# Point defects in crystals that contain silicon: substitution energy and change in volume per atom

This table shows the substitution energy and change in volume per atom of 13 point defects in crystals that contain silicon. None of the values is measured: all were calculated in the unnamed code with PBEsol.

```
crystal   crystal structure                                                             defect  substitution energy (eV)  change in volume (%)
SiO2               P4_2/mnm                                         Zn-doped, cell of 24 atoms                      7.83                   3.9
Co3PtSi4                 R3                                         Ga-doped, cell of 32 atoms                      3.35                   2.5
ThRh2Si2             I4/mmm                                         Bi-doped, cell of 25 atoms                      2.65                   3.5
CoSi2              fluorite                                         Ga-doped, cell of 24 atoms                      2.50                   3.4
CoNi3Si4                 Pm  Al-doped, +2% biaxial strain in the (100) plane, cell of 32 atoms                      2.13                   1.2
ZrTiSi2              Pmc2_1                                         Al-doped, cell of 32 atoms                      1.03                   0.8
Ti4Si3Ge               Fmmm                                         Ta-doped, cell of 32 atoms                      0.71                   0.6
HfSi2                  Cmcm                                         Nb-doped, cell of 30 atoms                      0.61                  -0.8
ZrSiC2               P6_3mc                                         Ta-doped, cell of 32 atoms                      0.44                  -1.0
Pt2SiGe              Pmc2_1                                         Fe-doped, cell of 32 atoms                      0.31                  -1.7
MoSiSn               P3_212                                         In-doped, cell of 27 atoms                      0.12                   0.0
Mn5Si3             P6_3/mcm                                         Fe-doped, cell of 32 atoms                      0.06                  -0.1
W3Si5Ge                Fmm2                                         Zr-doped, cell of 27 atoms                     -0.07                   2.0
```

Among the crystals in the table, Zn-doped SiO2 has the largest change in volume per atom (3.9 %), and Fe-doped Pt2SiGe has the smallest change in volume per atom (-1.7 %). There is a tendency in the table for the change in volume per atom to be larger where the substitution energy is higher.

Nb-doped HfSi2 and Zr-doped W3Si5Ge are one example that goes against this tendency. Nb-doped HfSi2 has the higher substitution energy (0.61 eV against -0.07 eV), but its change in volume per atom is smaller: -0.8 % against 2.0 %. If we take the 3 crystals that contain cobalt, their mean change in volume per atom is 2.4 %. For the remaining crystals it is 0.7 %. These energies describe neutral defects, where any added or removed atoms are exchanged with the pure elements.